Calculated degree of spin polarisation near the Fermi level and maximum atomic spin moment for crystals of space group Pm

The table below lists the degree of spin polarisation near the Fermi level and maximum atomic spin moment of 7 crystals of space group Pm, calculated with r2SCAN in VASP 6.6.1.

```json
[
  {"crystal": "FeCo2NiB4", "degree of spin polarisation (%)": 6.6, "max. spin moment of an atom (μB)": 1.594},
  {"crystal": "Fe2NiPtB4", "degree of spin polarisation (%)": 7.3, "max. spin moment of an atom (μB)": 2.243},
  {"crystal": "Al2Ni2Cu3Pt3", "degree of spin polarisation (%)": 27.6, "max. spin moment of an atom (μB)": 0.807},
  {"crystal": "Fe3CoB4", "degree of spin polarisation (%)": 28.5, "max. spin moment of an atom (μB)": 2.081},
  {"crystal": "Al2Co3Ni2Cu3", "degree of spin polarisation (%)": 51.1, "max. spin moment of an atom (μB)": 2.033},
  {"crystal": "MgCdCo2O4", "degree of spin polarisation (%)": 92.0, "max. spin moment of an atom (μB)": 2.626},
  {"crystal": "MgCdCu2O4", "degree of spin polarisation (%)": 99.8, "max. spin moment of an atom (μB)": 0.672}
]
```

The largest maximum atomic spin moment in the table belongs to MgCdCo2O4, with 2.626 μB. The smallest belongs to MgCdCu2O4, with 0.672 μB. Within this set, the degree of spin polarisation near the Fermi level does not follow the maximum atomic spin moment in any clear way. For the 3 entries that contain copper, the maximum atomic spin moment averages 1.171 μB. For all other entries it averages 2.136 μB.